This table holds calculated minimum direct gaps for 14 crystals of three elements. The method is PBE, the program FLEUR. The structures were relaxed beforehand with PBEsol. The mean atomic mass needs no calculation beyond the formula.

```json
[
  {"crystal": "Ba3ReH7 (P6_3/mmc)", "minimum direct gap (eV)": 0.6, "mean atomic mass (u)": 55},
  {"crystal": "ZnSiN2 (Pna2_1)", "minimum direct gap (eV)": 3.6, "mean atomic mass (u)": 30},
  {"crystal": "AlCuO2 (P6_3/mmc)", "minimum direct gap (eV)": 2.5, "mean atomic mass (u)": 31},
  {"crystal": "VAlSe4 (I-4)", "minimum direct gap (eV)": 0.8, "mean atomic mass (u)": 66},
  {"crystal": "Sc2InN3 (I-4m2)", "minimum direct gap (eV)": 1.9, "mean atomic mass (u)": 41},
  {"crystal": "La2Zr2O7 (Fd-3m)", "minimum direct gap (eV)": 4.0, "mean atomic mass (u)": 52},
  {"crystal": "RbGeI3 (cubic perovskite)", "minimum direct gap (eV)": 0.3, "mean atomic mass (u)": 108},
  {"crystal": "BaSnS3 (P6_3/mmc)", "minimum direct gap (eV)": 0.5, "mean atomic mass (u)": 70},
  {"crystal": "LiPF6 (R-3)", "minimum direct gap (eV)": 8.0, "mean atomic mass (u)": 19},
  {"crystal": "NbAlC2 (P6_3mc)", "minimum direct gap (eV)": 0.4, "mean atomic mass (u)": 36},
  {"crystal": "BaHF (half-Heusler)", "minimum direct gap (eV)": 3.9, "mean atomic mass (u)": 52},
  {"crystal": "NaRhO2 (R-3m)", "minimum direct gap (eV)": 1.4, "mean atomic mass (u)": 39},
  {"crystal": "GaTlTe2 (I4/mcm)", "minimum direct gap (eV)": 0.3, "mean atomic mass (u)": 132},
  {"crystal": "Pb4Se3S (R-3m)", "minimum direct gap (eV)": 0.3, "mean atomic mass (u)": 137}
]
```

As a rule, where the minimum direct gap is larger, the mean atomic mass is lower. Against this tendency, La2Zr2O7 has a larger minimum direct gap than NbAlC2 (4.0 eV against 0.4 eV) and yet a higher mean atomic mass (52 u against 36 u). Likewise, BaHF combines a larger minimum direct gap than NaRhO2 (3.9 eV against 1.4 eV) with a higher mean atomic mass (52 u against 39 u).